The table lists the mean nearest-neighbour distance, Poisson's ratio and longitudinal speed of sound of 16 crystals of three elements, calculated with SevenNet-0 in SevenNet.

\begin{tabular}{lrrrr}
\hline
crystal & structure & mean nearest-neighbour distance (Å) & Poisson's ratio & longitudinal speed of sound (km/s) \\
\hline
AlRu2Mo & P4/mmm & 2.647 & 0.4318 & 5.763 \\
Cd2TeSe & P-4m2 & 2.749 & 0.3767 & 3.023 \\
HfTaO4 & P2\_1/c & 2.060 & 0.3671 & 5.438 \\
Co6PdPt & P4/mmm & 2.576 & 0.3601 & 4.438 \\
ZrSiC2 & P6\_3mc & 1.950 & 0.3488 & 7.726 \\
Co3Ni4Cu & P2/m & 2.473 & 0.3466 & 5.527 \\
DyScTe2 & R-3m & 2.963 & 0.3407 & 3.536 \\
HfZnO3 & R3c & 2.030 & 0.3257 & 5.821 \\
Sc2TeO2 & I4/mmm & 2.353 & 0.3179 & 4.779 \\
Sc5InO9 & Cm & 2.092 & 0.3156 & 6.713 \\
Ca4Li7Al & P2/m & 3.077 & 0.3090 & 5.151 \\
Hf2Ta3C5 & C2/m & 2.244 & 0.3063 & 5.943 \\
GaIn2P3 & Cc & 2.449 & 0.3014 & 4.725 \\
YCrO3 & R3c & 2.048 & 0.2954 & 6.404 \\
ZnAl2O4 & spinel & 1.939 & 0.2926 & 8.285 \\
Y3In2N5 & Immm & 2.406 & 0.2867 & 6.300 \\
\hline
\end{tabular}

At 3.077 Å, the mean nearest-neighbour distance of Ca4Li7Al is the largest in the table. At 1.939 Å, that of ZnAl2O4 is the smallest. Mean nearest-neighbour distance and longitudinal speed of sound mostly run opposite: a larger mean nearest-neighbour distance usually comes with a lower longitudinal speed of sound. Not all crystals follow this. AlRu2Mo has a larger mean nearest-neighbour distance than Sc2TeO2 (2.647 Å against 2.353 Å) but a higher longitudinal speed of sound (5.763 km/s against 4.779 km/s). Y3In2N5 and HfTaO4 are another exception: Y3In2N5 has the larger mean nearest-neighbour distance (2.406 Å against 2.060 Å), but its longitudinal speed of sound is higher (6.300 km/s against 5.438 km/s).